# Table of maximum gap near the Fermi level and distance to the site's neighbours for point defects in crystals that contain gallium

All values in the table were calculated with PBEsol in VASP and give the maximum gap near the Fermi level and distance to the site's neighbours of 11 point defects in crystals that contain gallium.

| crystal | crystal structure | defect | max. gap near the Fermi level (eV) | mean distance to neighbours (Å) |
|---|---|---|---|---|
| AlGaIn4As2P4 | C222 | Si-doped, cell of 24 atoms | 0.458 | 2.558 |
| AlGa2InP4 | Cm | 25% Ge | 0.267 | 2.428 |
| AlGa2In2P5 | R3m | Ti-doped, cell of 30 atoms | 0.451 | 2.384 |
| Ga2InP3 | Cm | 8.33% Zn | 1.038 | 2.357 |
| GaP | wurtzite | Si-doped, cell of 36 atoms | 1.092 | 2.281 |
| AlGa2As2P | Pm | Be-doped, cell of 24 atoms | 1.096 | 2.250 |
| AlGaAsP | Fmm2 | 12.5% Ni | 0.610 | 2.248 |
| Al2Ga3InN6 | P-4m2 | Pb-doped, cell of 48 atoms | 1.060 | 2.227 |
| Sc2AlGaO6 | R3 | Sn-doped, cell of 40 atoms | 3.146 | 2.183 |
| GaBO3 | R-3c | Zn-doped, cell of 40 atoms | 4.091 | 2.068 |
| AlGaIn2O6 | P-6m2 | 16.7% F | 0.887 | 1.970 |

Where the distance to the site's neighbours is larger, the maximum gap near the Fermi level is mostly smaller. Compared with AlGaIn2O6 with 16.7% F, Be-doped AlGa2As2P has the larger distance to the site's neighbours (2.250 Å against 1.970 Å), yet its maximum gap near the Fermi level is larger, at 1.096 eV against 0.887 eV. Ga2InP3 with 8.33% Zn and AlGaAsP with 12.5% Ni also run counter to the trend, with distance to the site's neighbours values of 2.357 Å and 2.248 Å but maximum gap near the Fermi level values of 1.038 eV and 0.610 eV, respectively, i.e., a larger distance to the site's neighbours but a larger maximum gap near the Fermi level for Ga2InP3 with 8.33% Zn. Crystals that contain oxygen (3 in the table) average 2.708 eV in maximum gap near the Fermi level, the others 0.759 eV.